Crystals of space group Cm that contain sulfur: effective hole mass and formation energy

These are calculated values, not measured ones: effective hole mass and formation energy for 9 crystals of space group Cm that contain sulfur, computed with PBEsol using GPAW.

```
crystal        hole mass (mₑ)  formation energy (eV/atom)
Zn5HgTe5S                 0.2                       -0.38
Zn3Cd3Te2Se3S             0.2                       -0.54
Zn4TeSe2S                 0.3                       -0.61
Mg2Cd6TeSe4S3             0.3                       -0.73
Zn3Al3As2PS3              0.3                       -0.65
ZnCd4S5                   0.3                       -0.67
MgZn2CdSeS3               0.4                       -0.87
NaYSeS                    0.5                       -1.81
Hf2Pt2SeS7                0.5                       -0.90
```

Zn5HgTe5S has the highest formation energy in the table at -0.38 eV/atom, and NaYSeS the lowest formation energy at -1.81 eV/atom. There is a tendency for the effective hole mass to be smaller where the formation energy is higher. The mean formation energy is -0.62 eV/atom among the 6 crystals that contain zinc and -1.15 eV/atom among the others.